**Table of films with (100) faces with band gap, ionisation energy and electron affinity**

We calculated the band gap, ionisation energy and electron affinity of 9 films with (100) faces. The method was PBE+D3. The calculations ran in CP2K 2026.2. Before these calculations, all structures were relaxed with PBE.

| crystal | crystal structure | film | band gap (eV) | ionisation energy (eV) | electron affinity (eV) |
|---|---|---|---|---|---|
| CaH2(100) | Pnma | 8.9 Å | 3.24 | 5.7 | 2.435 |
| Mg5CdO6(100) | C2/m | 13.9 Å | 1.02 | 4.5 | 3.514 |
| Na2BiSbO4(100) | C2 | 8.8 Å | 1.79 | 5.5 | 3.746 |
| MgZnO2(100) | Pmn2_1 | 9.9 Å | 2.01 | 5.9 | 3.845 |
| CuAgAs2S2(100) | Pmn2_1 | 5.8 Å | 1.05 | 5.1 | 3.998 |
| GaIn4As3P2(100) | Imm2 | 8.5 Å | 0.90 | 5.0 | 4.113 |
| Al2Ga2InSb5(100) | Imm2 | 6.7 Å | 0.19 | 4.7 | 4.522 |
| InHO2(100) | Pmn2_1 | 16.7 Å | 1.51 | 6.4 | 4.901 |
| SnO2(100) | I4/m | 5.4 Å | 0.20 | 7.2 | 7.038 |

Compare the electron affinity with the band gap. Where the electron affinity is larger, the band gap tends to be smaller. Not every pair follows the trend. For MgZnO2(100), the electron affinity is 3.845 eV and the band gap is 2.01 eV. For Mg5CdO6(100), they are 3.514 eV and 1.02 eV. So MgZnO2(100) has the larger electron affinity but the larger band gap. The band gap ranges from 0.19 eV for Al2Ga2InSb5(100) to 3.24 eV for CaH2(100).